Calculated values of elastic constant C44, minimum optical phonon frequency and elastic constant C11 for 8 crystals of space group I-4m2 follow. All runs used PET-OMat-S in UPET.

```
crystal,C44 (GPa),min. optical phonon at Γ (cm⁻¹),C11 (GPa)
AlIn2N3,93.7,103,256.00
SrNiCuAs2,34.0,31,146.72
Mg5TeS4,22.6,50,78.74
Si4SnC5,182.0,138,423.10
LaCoCuGe2,61.2,81,170.16
TaMnC,65.4,132,343.30
ZrHfO4,33.4,129,337.78
VMoC,96.6,141,469.66
```

As a rule, a higher minimum optical phonon frequency goes with a higher elastic constant C11 in this table. One exception: Mg5TeS4 has a higher minimum optical phonon frequency than SrNiCuAs2 (50 cm⁻¹ against 31 cm⁻¹), while its elastic constant C11 is lower (78.74 GPa against 146.72 GPa). Averaged over the 3 crystals that contain carbon, the minimum optical phonon frequency is 137 cm⁻¹. The remaining crystals average 79 cm⁻¹. The minimum optical phonon frequency is highest for VMoC (141 cm⁻¹) and lowest for SrNiCuAs2 (31 cm⁻¹).